This entry collects density of states near the Fermi level, density and mean nearest-neighbour distance for 13 crystals that contain niobium. The values come from PBE calculations carried out in VASP 6.6.1. The mean atomic mass is not a calculated result but follows directly from the formula.

| crystal | mean atomic mass (u) | DOS within 0.2 eV of the Fermi level (states/eV per atom) | density (g/cm³) | mean nearest-neighbour distance (Å) |
|---|---|---|---|---|
| NbGe3 (Pm-3n) | 77.70 | 1.11 | 7.437 | 2.67 |
| Nb3V3Mn2 (R3m) | 67.68 | 1.09 | 7.802 | 2.60 |
| TiNbN2 (P3m1) | 42.20 | 0.71 | 5.457 | 1.98 |
| Nb3W4Mo (Cmm2) | 138.75 | 0.63 | 13.750 | 2.75 |
| TaNb4N5 (I4/mmm) | 62.26 | 0.49 | 9.553 | 2.19 |
| ZrNbN2 (I4_1/amd) | 53.04 | 0.45 | 7.701 | 2.24 |
| ScNbSn4 (F222) | 102.12 | 0.44 | 7.606 | 2.95 |
| Hf2NbCN2 (P-3m1) | 81.65 | 0.31 | 11.639 | 2.26 |
| Hf2TaNbC4 (P4/mmm) | 84.86 | 0.29 | 11.915 | 2.26 |
| Nb2MnSi6 (C222) | 45.47 | 0.27 | 5.474 | 2.52 |
| Sr2NbAuO6 (Fm-3m) | 56.11 | 0.27 | 6.624 | 2.18 |
| SrNbO3 (I4/mcm) | 45.70 | 0.26 | 5.686 | 2.17 |
| Ta4NbN5 (Amm2) | 88.67 | 0.04 | 13.457 | 2.23 |

On the whole, the mean atomic mass tends to be higher where the mean nearest-neighbour distance is larger. Nb3V3Mn2 does not follow this pattern: its mean nearest-neighbour distance is larger than that of Ta4NbN5 (2.60 Å against 2.23 Å), yet its mean atomic mass is lower (67.68 u against 88.67 u). The same departure is seen for Nb2MnSi6 relative to TaNb4N5, where Nb2MnSi6 has the larger mean nearest-neighbour distance (2.52 Å against 2.19 Å) and yet a mean atomic mass that is lower (45.47 u versus 62.26 u). The largest mean nearest-neighbour distance here belongs to ScNbSn4 (2.95 Å), and the smallest to TiNbN2 (1.98 Å).

Not all of these crystals need be possible to make. Calculations like these do not decide that, and some exist only on paper.